# Results for films that contain silicon: surface energy, net spin moment per atom and mean nearest-neighbour distance

Calculations with PBEsol in GPAW have given us the surface energy, net spin moment per atom and mean nearest-neighbour distance of 16 films that contain silicon, which are set out in the table below.

```
crystal	crystal structure	film	surface energy (J/m²)	net moment per atom (μB)	mean nearest-neighbour distance (Å)
FeCo2Si(110)	Heusler	7.8 Å	2.201	1.24	2.3633
CeRu2Si2(100)	I4/mmm	8.3 Å	2.279	0.04	2.4993
VPtSi(10-10)	P6_3/mmc	10.9 Å	1.896	0.06	2.4170
FePdSi4(11-20)	R-3m	3.8 Å	1.556	0.14	2.3144
Fe2Si(10-10)	P-3m1	10.1 Å	2.595	0.96	2.3424
VMnSi4(100)	C2/m	3.8 Å	2.315	0.33	2.4375
Mn2CdSi(110)	P4/mmm	7.7 Å	1.536	1.24	2.4904
LaMn2Si2(101)	I4/mmm	11.1 Å	1.965	0.83	2.4710
FeSi(001)	P2_13	4.4 Å	2.502	0.76	2.2917
MnCdCoSi(110)	P4mm	5.8 Å	1.738	0.85	2.4210
TiVSi4(110)	F222	6.0 Å	2.639	0.19	2.4418
CoMoSi(110)	half-Heusler	7.8 Å	2.116	0.00	2.3044
VSi2(0001)	P6_422	10.5 Å	2.400	0.19	2.4712
MnCo2Si(110)	Heusler	3.9 Å	2.476	1.11	2.3529
LaMnSi(100)	P4/nmm	8.0 Å	1.331	0.36	2.4811
YMnSi(100)	P4/nmm	3.9 Å	1.799	0.59	2.5046
```

The net spin moment per atom and the surface energy do not appear to be connected in any clear way for these crystals. The 4 crystals that contain vanadium have a mean net spin moment per atom of 0.19 μB, against 0.68 μB for the remaining ones.